Table of mean nearest-neighbour distance, density and formation energy for crystals that contain cobalt

Calculations with PBEsol, run in the unnamed code, provide the mean nearest-neighbour distance, density and formation energy of the 12 crystals that contain cobalt below.

| crystal | mean nearest-neighbour distance (Å) | density (g/cm³) | formation energy (eV/atom) |
|---|---|---|---|
| CoPdGe2 (Pmc2_1) | 2.3691 | 9.1 | -0.4116 |
| MgCoSn2O4 (Cm) | 2.0500 | 5.7 | -1.3091 |
| CoCu2 (C2/m) | 2.4385 | 9.4 | 0.1249 |
| TiCoIrRuSi8 (Pmm2) | 2.3962 | 6.1 | -0.4621 |
| CoNiPd4 (P4/nmm) | 2.5774 | 11.3 | 0.0120 |
| Co2Ni2SiGe3 (Pm) | 2.2973 | 7.9 | -0.4051 |
| Co2NiPt5 (I4/mmm) | 2.6682 | 17.7 | -0.0518 |
| Co3Ni2Ir (P-3m1) | 2.4638 | 11.9 | 0.0801 |
| V3Co (Pm-3n) | 2.3628 | 7.3 | -0.2289 |
| CoMo (P4/mmm) | 2.5999 | 10.3 | 0.0011 |
| Ti4CoIr7 (C2/m) | 2.5907 | 14.7 | -0.3850 |
| Co2SiGe (P2_1/m) | 2.2797 | 7.6 | -0.4415 |

The table shows a tendency for the density to be higher when the mean nearest-neighbour distance is larger. Compared with Co2Ni2SiGe3, TiCoIrRuSi8 has a larger mean nearest-neighbour distance (2.3962 Å against 2.2973 Å) and still a density that is lower (6.1 g/cm³ against 7.9 g/cm³). The tendency fails for CoMo and Co3Ni2Ir too. Here CoMo has the larger mean nearest-neighbour distance, 2.5999 Å against 2.4638 Å, but its density (10.3 g/cm³) is lower than that of Co3Ni2Ir (11.9 g/cm³). Of all entries, Co2NiPt5 has the largest mean nearest-neighbour distance (2.6682 Å) and MgCoSn2O4 the smallest mean nearest-neighbour distance (2.0500 Å).